Distance to the site's neighbours, maximum gap near the Fermi level and maximum atomic spin moment in a set of point defects in crystals that contain boron

Using VASP 6.6.1 with PBEsol, the distance to the site's neighbours, maximum gap near the Fermi level and maximum atomic spin moment of 7 point defects in crystals that contain boron were calculated, and they are listed in the following table.

| crystal | crystal structure | defect | mean distance to neighbours (Å) | max. gap near the Fermi level (eV) | max. spin moment of an atom (μB) |
|---|---|---|---|---|---|
| Sr2BBrN2 | R-3m | O-doped, cell of 24 atoms | 2.9455 | 2.387 | 0.22 |
| SrB4S7 | Pmn2_1 | 3.57% As | 2.0798 | 1.115 | 0.34 |
| BPO4 | I-4 | Sn-doped, cell of 48 atoms | 2.0752 | 3.264 | 0.33 |
| CrBO3 | R-3c | 16.7% Cl | 1.8577 | 0.638 | 3.25 |
| ScBO3 | R-3c | Ge-doped, cell of 40 atoms | 1.8000 | 2.544 | 0.33 |
| LiBO2 | I-42d | Si-doped, cell of 32 atoms | 1.7237 | 6.285 | 0.11 |
| BN | – | 6.25% Si, sheet | 1.7101 | 1.531 | 0.24 |

The maximum gap near the Fermi level and the maximum atomic spin moment tend to move in opposite directions: a larger maximum gap near the Fermi level usually goes with a smaller maximum atomic spin moment. Sn-doped BPO4 and O-doped Sr2BBrN2 break the pattern. The maximum gap near the Fermi level is 3.264 eV for Sn-doped BPO4 and 2.387 eV for O-doped Sr2BBrN2, yet the maximum atomic spin moment of Sn-doped BPO4, 0.33 μB, is larger than the 0.22 μB of O-doped Sr2BBrN2.